### Table of density and longitudinal speed of sound for crystals of space group P4/mmm

For 13 crystals of space group P4/mmm, I calculated the density and longitudinal speed of sound with PET-OMat-S in UPET. The results are in the table below.

```
crystal    density (g/cm³)  longitudinal speed of sound (km/s)
K2RuMoO6               5.0                                7.62
Al2AsP                 3.8                                6.45
Al5RhMo2               5.9                                6.40
MnCo                   8.9                                6.00
TaCo6Mo               11.1                                5.86
SrFe2PbO6              6.9                                5.76
Ti2RhRu                8.4                                5.70
AlCu2Mo3               8.6                                5.43
HfNiSi2                8.5                                4.92
Al9CuAg2               4.4                                4.44
In2Rh                  8.5                                3.95
CdPbSeS                7.0                                3.60
SnPbTe2                7.0                                3.01
```

I see no clear relation between the density and the longitudinal speed of sound in this table. Averaged over the 3 crystals that contain lead, the longitudinal speed of sound is 4.12 km/s. For the remaining crystals it is 5.68 km/s. The longitudinal speed of sound ranges from 3.01 km/s for SnPbTe2 to 7.62 km/s for K2RuMoO6.